Here we look at 18 crystals that contain magnesium. Their volume per atom, formation energy, bulk modulus and shear modulus were calculated with SevenNet-l3i5, using SevenNet 0.13.0, and are collected in the table. Whether all of these crystals can be made is not something such calculations reveal. Some have only been studied on paper.

| crystal | volume per atom (Å³) | formation energy (eV/atom) | bulk modulus (GPa) | shear modulus (GPa) |
|---|---|---|---|---|
| MgGeN2 (R-3m) | 9.79 | -0.37 | 178.2 | 87.5 |
| MgFeB4 (P6/mmm) | 8.14 | -0.21 | 237.2 | 74.6 |
| Ba2MgTeO6 (Fm-3m) | 13.97 | -2.27 | 105.9 | 71.8 |
| MgGaInO4 (R3m) | 12.07 | -2.01 | 143.2 | 55.9 |
| MgSnN2 (P3m1) | 14.50 | -0.28 | 105.9 | 51.8 |
| Mg2SiSnO6 (Cc) | 11.61 | -2.31 | 70.1 | 46.1 |
| Mg3ZnS4 (Pm-3m) | 17.65 | -1.19 | 75.4 | 40.1 |
| Sr4MgZnN4 (Cmmm) | 19.97 | -0.55 | 58.0 | 29.6 |
| Mg2Zn2Cd2SO5 (Cm) | 15.07 | -1.47 | 92.6 | 28.4 |
| Mg2SnPBr3 (P4/mmm) | 25.66 | -0.91 | 51.5 | 24.5 |
| MgSnP2 (P3m1) | 25.81 | -0.28 | 49.1 | 21.4 |
| MgZnCdS2O (Cmc2_1) | 19.08 | -1.16 | 64.1 | 19.5 |
| Mg4MnS5 (P3m1) | 22.81 | -1.25 | 57.0 | 18.2 |
| MgCd2Se2S (I-4m2) | 27.71 | -0.83 | 47.6 | 16.6 |
| MgHgS2 (R3m) | 25.07 | -0.75 | 47.5 | 15.3 |
| MgZn2Cd2Te5 (Imm2) | 33.20 | -0.55 | 37.7 | 14.6 |
| Mg7ZnCd2Te10 (Pm) | 34.46 | -0.75 | 33.0 | 11.9 |
| MgHfAs2 (I-42d) | 28.05 | -0.51 | 55.4 | 10.3 |

Of the crystals in the table, MgFeB4 has the highest formation energy, -0.21 eV/atom, and Mg2SiSnO6 the lowest, -2.31 eV/atom. The volume per atom does not follow the formation energy in any clear way for these crystals. Splitting the table helps: the 5 crystals that contain oxygen average -1.84 eV/atom in formation energy, while the others average -0.65 eV/atom.